I ran MACE-MPA-0 calculations in MACE 0.3.16 for 11 crystals that contain hafnium, and the table gives the resulting Poisson's ratio, Debye temperature and mean nearest-neighbour distance.

```
crystal,structure,Poisson's ratio,elastic Debye temperature (K),mean nearest-neighbour distance (Å)
HfTi3C2N2,Pmmm,0.21,781,2.16
ZrHfN2,Fdd2,0.25,547,2.26
MgHfO3,Cmce,0.25,465,2.08
Hf2SiGeO8,Pm,0.28,573,1.91
Hf2SiGeO8,Pmmm,0.28,562,1.93
HfTi3Ni4Si4,P-43m,0.29,466,2.41
HfZn2SnO6,P2_1/c,0.30,488,2.05
CaHfTiPbO6,Pm,0.33,362,2.03
HfWO4,P4/mmm,0.34,452,2.19
HfGeO4,P4/nbm,0.35,470,1.87
HfMoC,P3m1,0.38,305,2.18
```

The Poisson's ratio ranged from 0.21 for HfTi3C2N2 up to 0.38 for HfMoC. The Debye temperature and the Poisson's ratio tended to move in opposite directions: where the Debye temperature was higher, the Poisson's ratio was mostly lower. HfZn2SnO6 and MgHfO3 did not fit this. The Debye temperature of HfZn2SnO6 was higher (488 K against 465 K), but its Poisson's ratio was higher, 0.30 against 0.25. Similar Debye temperature did not mean similar Poisson's ratio here: MgHfO3 and HfGeO4 had 465 K and 470 K, but 0.25 and 0.35.